## Log entry: density and mean nearest-neighbour distance of crystals of space group Pmm2

The numbers in this table are calculated, not measured: density and mean nearest-neighbour distance for 10 crystals of space group Pmm2, from PET-MAD-S 1.6 runs in UPET. The mean atomic mass doesn't depend on the calculations at all. It follows from the formula.

```
crystal	density (g/cm³)	mean atomic mass (u)	mean nearest-neighbour distance (Å)
ZrTa3Nb2Sn2	11.454	132	2.73
Cu3SbS4	4.659	55	2.29
Ta3VO10	7.408	54	1.87
AlGaInN3	5.716	42	1.95
CuAg11Sn4	9.689	108	2.93
KLaAl2Ge2	4.161	63	2.77
Cu6GeSn	9.013	72	2.59
In4BiSbP2	5.754	106	2.66
YGaH2Se2	5.674	53	2.25
BC2N	3.461	12	1.54
```

The density runs from 3.461 g/cm³ for BC2N up to 11.454 g/cm³ for ZrTa3Nb2Sn2. There is a general tendency for a higher density to come with a higher mean atomic mass. Compare AlGaInN3 with KLaAl2Ge2: density is 5.716 g/cm³ and 4.161 g/cm³, mean atomic mass is 42 u and 63 u. So AlGaInN3 has the higher density but the lower mean atomic mass. KLaAl2Ge2 has the heavier atoms, yet it is less dense than AlGaInN3. The reason is that they take up more room, 25.1 Å³ per atom against 12.3 Å³, and density is mean atomic mass divided by volume per atom. In4BiSbP2 and YGaH2Se2 have nearly the same density (5.754 g/cm³ and 5.674 g/cm³) but clearly different mean atomic masses: 106 u and 53 u. If we group the 3 crystals that contain tin on their own, their density averages 10.052 g/cm³. The others average 5.262 g/cm³.